### Point defects in crystals that contain tungsten: calculated density of states near the Fermi level and distance to the site's neighbours

Gathered in the table are 15 point defects in crystals that contain tungsten, together with their density of states near the Fermi level and distance to the site's neighbours as calculated with VASP 6.6.1 using r2SCAN.

| crystal | crystal structure | defect | DOS within 0.4 eV of the Fermi level (states/eV per atom) | mean distance to neighbours (Å) |
|---|---|---|---|---|
| TaNb2Ru2W | P4mm | V-doped, cell of 24 atoms | 0.9 | 2.730 |
| NbW2 | cubic Laves | Sc-doped, cell of 24 atoms | 0.7 | 3.143 |
| VWC2 | Pmm2 | 12.5% B | 0.7 | 2.200 |
| TaW5N6 | P3m1 | 16.7% O | 0.7 | 2.140 |
| Ti3Ir2W3 | Pmm2 | 16.7% Ta | 0.7 | 2.919 |
| AlW3C2 | P6_3/mmc | 16.7% Cr | 0.6 | 1.921 |
| Ir3W | P6_3/mmc | Pt-doped, cell of 24 atoms | 0.6 | 2.756 |
| W7Mo | C2/m | Ta-doped, cell of 24 atoms | 0.4 | 2.766 |
| TaWAs2 | Pmm2 | 25% Nb | 0.4 | 2.599 |
| W3Mo5N8 | P-6m2 | 4.17% P | 0.4 | 2.313 |
| W3MoSi6Ge2 | Imm2 | 16.7% Zn | 0.3 | 2.661 |
| Ta2W2Si5Ge3 | Pm | 10% Al | 0.2 | 2.708 |
| WMo2C3 | P-6m2 | 12.5% Nb | 0.2 | 2.234 |
| WMoSi3Ge | Cm | 16.7% Ga | 0.2 | 2.658 |
| W2Si3Ge | P2/m | Sb-doped, cell of 24 atoms | 0.2 | 2.734 |

- No consistent connection between the distance to the site's neighbours and the density of states near the Fermi level emerges from these data.
- At one end of the range of distances to the site's neighbours stands Sc-doped NbW2 with 3.143 Å, at the other AlW3C2 with 16.7% Cr with 1.921 Å.
- For the 3 crystals that contain carbon, the mean distance to the site's neighbours comes to 2.118 Å, and for the remaining crystals to 2.677 Å.
- A similar distance to the site's neighbours does not guarantee a similar density of states near the Fermi level: V-doped TaNb2Ru2W and Ta-doped W7Mo, with 2.730 Å and 2.766 Å, have densities of states near the Fermi level of 0.9 states/eV per atom and 0.4 states/eV per atom.